**Crystals of three elements and their calculated minimum direct gaps**

The following table presents calculated values of the minimum direct gaps for 12 crystals of three elements. The calculations were performed in Quantum ESPRESSO 7.5 with PBEsol. The calculations were performed on crystal structures that had first been relaxed with PBE. The mean atomic mass listed in the table is not a result of the calculations but follows directly from the chemical formula.

```
crystal     structure  minimum direct gap (eV)  mean atomic mass (u)
VCoSi    half-Heusler                     1.03                    46
Sc4InN5        I4/mmm                     0.18                    36
CsRbI8             Pc                     1.73                   123
Cu2ICl         Pmc2_1                     0.66                    72
BaSrF4           R-3m                     6.45                    50
ZrHfS4         I4_1/a                     1.17                    66
ZnBe3O4          Amm2                     3.48                    20
CsNaF2           R-3m                     5.34                    48
B2SbP            P3m1                     1.11                    44
CaMgF4         Pmn2_1                     6.18                    23
Sr2WO5           Pnma                     2.83                    55
AlInO3            R32                     2.52                    38
```

The minimum direct gap ranges from 0.18 eV for Sc4InN5 to 6.45 eV for BaSrF4. No clear connection between the minimum direct gap and the mean atomic mass can be discerned in these data. Separating the 3 crystals that contain fluorine from the remainder gives mean values of the minimum direct gap of 5.99 eV and 1.63 eV, respectively.